Listed below are 15 crystals of space group P4mm together with their density, elastic constant C11, elastic constant C13 and elastic constant C12, each obtained from a PET-OMat-S calculation in UPET 0.3.1.

```
crystal,density (g/cm³),C11 (GPa),C13 (GPa),C12 (GPa)
Mn2Cu2SbAs,8.00,150.9,65.94,97.43
HfV2WN2,11.46,388.8,159.26,205.07
CoNiCuPt,12.61,328.4,153.00,102.93
TiCoCuAg,8.14,154.2,112.17,131.91
MgFeCuMo,6.91,216.3,96.54,49.80
Al4CoCu2Ir,7.79,209.8,124.07,124.25
ScAl2GaN4,4.83,449.7,144.39,31.36
FeNi3Pt4,15.76,234.6,118.35,126.94
TaAlCu2,9.81,215.6,133.39,102.58
FeCo3Ni3Pd,9.27,240.3,146.69,164.72
CsRbICl,3.12,17.3,4.14,9.81
Nb2CuRu,9.25,225.9,158.40,191.39
Ba2ZrTiO6,5.95,277.7,77.65,81.27
BaTiAl4Au4,8.69,107.3,66.95,54.57
TiTaAlRu,9.26,298.5,129.64,82.48
```

At 205.07 GPa, the elastic constant C12 of HfV2WN2 exceeds that of every other entry, and at 9.81 GPa, the elastic constant C12 of CsRbICl is below all the rest. The density and the elastic constant C12 broadly rise together: entries whose density is higher mostly have an elastic constant C12 that is higher too.

One departure from the trend involves CoNiCuPt and Nb2CuRu. The density is 12.61 g/cm³ for CoNiCuPt and 9.25 g/cm³ for Nb2CuRu, whereas the elastic constant C12 is 102.93 GPa and 191.39 GPa respectively, so the elastic constant C12 of CoNiCuPt is lower despite its higher density. TaAlCu2 and TiCoCuAg also run against the tendency, in that the higher density belongs to TaAlCu2 (9.81 g/cm³, against 8.14 g/cm³ for TiCoCuAg), while the elastic constant C12 of TaAlCu2, 102.58 GPa, is lower than the 131.91 GPa found for TiCoCuAg. FeCo3Ni3Pd and TiTaAlRu are practically level in density, with 9.27 g/cm³ and 9.26 g/cm³, yet their elastic constant C12 differs clearly, being 164.72 GPa for the former and 82.48 GPa for the latter.